What follows is a table of effective electron mass and minimum direct gap for 10 crystals that contain arsenic, computed with PBEsol in CP2K 2026.2. Structures came from an earlier relaxation with r2SCAN. The column for mean atomic mass doesn't depend on the calculations at all, only on the formula.

| crystal | structure | mean atomic mass (u) | electron mass (mₑ) | minimum direct gap (eV) |
|---|---|---|---|---|
| Ga5AsP3N | Imm2 | 53 | 0.064 | 0.40 |
| Al5B2As7 | R3m | 49 | 0.102 | 0.41 |
| Al3AsP2 | P-4m2 | 36 | 0.299 | 1.41 |
| CaBiAsO6 | P312 | 47 | 0.401 | 2.11 |
| BaBiAsO6 | P312 | 57 | 0.443 | 2.04 |
| NaAsBrN | R3m | 48 | 0.487 | 1.41 |
| CsAsF6 | R-3 | 40 | 0.869 | 5.64 |
| TlAsF6 | R-3 | 49 | 0.907 | 4.81 |
| LiAsF6 | R-3 | 24 | 1.005 | 5.64 |
| KHf2AsO6 | Amm2 | 57 | 1.113 | 3.65 |

The 3 crystals that contain fluorine have a mean minimum direct gap of 5.36 eV, the others one of 1.63 eV. Mostly, the crystals with a larger minimum direct gap also show a larger effective electron mass. Not every crystal follows the trend. For CsAsF6 the minimum direct gap is 5.64 eV, larger than the 3.65 eV of KHf2AsO6, and still its effective electron mass (0.869 mₑ) is smaller than that of KHf2AsO6 (1.113 mₑ).

As with any calculation of this kind, it is not clear from these results whether all of these crystals can be made. Some have never been made.